### Crystals of space group P4/mmm that contain nitrogen and their lattice parameter c, formation energy and density of states near the Fermi level

We calculated the lattice parameter c, formation energy and density of states near the Fermi level of 7 crystals of space group P4/mmm that contain nitrogen at the MS2 level with VASP. The values are listed in the table below.

```
crystal	c (Å)	formation energy (eV/atom)	DOS within 0.2 eV of the Fermi level (states/eV per atom)
ZrHfCN	4.5881	-1.4557	0.225
ZrHfN2	4.5397	-1.8627	0.298
ZrNbCN	4.5038	-1.0276	0.363
HfTaCN	4.5006	-1.1666	0.311
ZrMoN2	4.4718	-0.9819	0.628
ZrTiN2	4.4258	-1.7803	0.405
ZrCrN2	4.3747	-1.2294	0.326
```

The values of density of states near the Fermi level span the interval between 0.225 states/eV per atom, for ZrHfCN, and 0.628 states/eV per atom, for ZrMoN2. The lattice parameter c and the density of states near the Fermi level are inversely correlated in this set: a larger lattice parameter c is mostly accompanied by a lower density of states near the Fermi level. The trend does not hold for ZrMoN2 and ZrCrN2. The lattice parameter c is larger for ZrMoN2 (4.4718 Å) than for ZrCrN2 (4.3747 Å), but the density of states near the Fermi level of ZrMoN2, 0.628 states/eV per atom, is higher than the 0.326 states/eV per atom of ZrCrN2. Of the crystals listed, 3 contain hafnium. Their density of states near the Fermi level averages 0.278 states/eV per atom, whereas the remaining crystals average 0.430 states/eV per atom.